## Point defects in crystals that contain silver: calculated outward shift of the neighbours, defect formation energy and maximum shift of a host atom

Listed here are 7 point defects in crystals that contain silver together with their outward shift of the neighbours, defect formation energy and maximum shift of a host atom, as calculated in GPAW at the PBEsol level.

| crystal | crystal structure | defect | mean outward shift of neighbours (Å) | defect formation energy (eV) | max. shift of a host atom (Å) |
|---|---|---|---|---|---|
| Li2AgSn | Heusler | Ag vacancy, cell of 31 atoms | -0.059 | 0.64 | 0.090 |
| AgH | wurtzite | Ag vacancy, cell of 35 atoms | -0.083 | 0.83 | 0.176 |
| LiAgSe | P2_1 | Ag-on-Li antisite (4-fold site), cell of 24 atoms | 0.088 | 1.85 | 0.446 |
| ZrCu4Ag | F-43m | Zr-on-Cu antisite, cell of 24 atoms | 0.072 | 1.67 | 0.121 |
| Li3Ga2Ag3 | P-6m2 | Ga vacancy (site 2 of 2), cell of 23 atoms | -0.004 | 0.93 | 0.119 |
| AgAuTe4 | P2/c | Ag vacancy, cell of 23 atoms | -0.053 | 0.71 | 0.163 |
| Ca3Ag3AsP2 | P-6 | Ca vacancy, cell of 26 atoms | -0.039 | 3.85 | 0.107 |

There is a broad tendency for the outward shift of the neighbours and the defect formation energy to rise together, with some exceptions. The tendency does not hold for the Zr-on-Cu antisite in ZrCu4Ag and the Ca vacancy in Ca3Ag3AsP2. Although the Zr-on-Cu antisite in ZrCu4Ag has a larger outward shift of the neighbours (0.072 Å, against -0.039 Å for the Ca vacancy in Ca3Ag3AsP2), its defect formation energy of 1.67 eV is lower than the 3.85 eV of the Ca vacancy in Ca3Ag3AsP2.

These are neutral defects, with energies calculated for atoms exchanged with the pure elements.